### Crystals of space group I4/mmm: mean nearest-neighbour distance, formation energy and bulk modulus

The table lists 12 crystals of space group I4/mmm with their mean nearest-neighbour distance, formation energy and bulk modulus. Every value comes from my PBE calculations in the unnamed code.

```
crystal,mean nearest-neighbour distance (Å),formation energy (eV/atom),bulk modulus (GPa)
Sr4TaNbAl2O12,2.0999,-2.97,165.0
YAlIn2N4,2.1622,-0.41,166.2
Ba4ZrTiSn2O12,2.2215,-2.68,145.7
Y2ScAlN4,2.2790,-1.34,173.0
Y2ScGaN4,2.3202,-1.15,159.4
HfTiV2Zn12,2.7182,-0.11,107.6
BaMnBiAs,2.9619,-0.62,40.9
BaMnBiSb,3.0934,-0.52,36.1
In4Au,3.1580,-0.06,39.8
Cs2Pb2IBr5,3.2702,-1.35,17.8
In5Sb3,3.3340,0.06,41.1
Rb5Ca2As3,3.4160,-0.55,17.7
```

Of all the crystals here, Y2ScAlN4 has the highest bulk modulus, 173.0 GPa, and Rb5Ca2As3 the lowest bulk modulus, 17.7 GPa. Where the mean nearest-neighbour distance is larger, the bulk modulus is mostly lower. An exception I noticed is In5Sb3: its mean nearest-neighbour distance of 3.3340 Å is above the 3.0934 Å of BaMnBiSb, but its bulk modulus, 41.1 GPa, is higher than the 36.1 GPa I get for BaMnBiSb. The same happens with Y2ScAlN4 and Sr4TaNbAl2O12. The mean nearest-neighbour distance is 2.2790 Å for Y2ScAlN4 and 2.0999 Å for Sr4TaNbAl2O12, so the mean nearest-neighbour distance of Y2ScAlN4 is larger, and still the bulk modulus of Y2ScAlN4 (173.0 GPa) is higher than that of Sr4TaNbAl2O12 (165.0 GPa).

Whether all these crystals can be made is not something these calculations reveal, and some of them exist only on paper.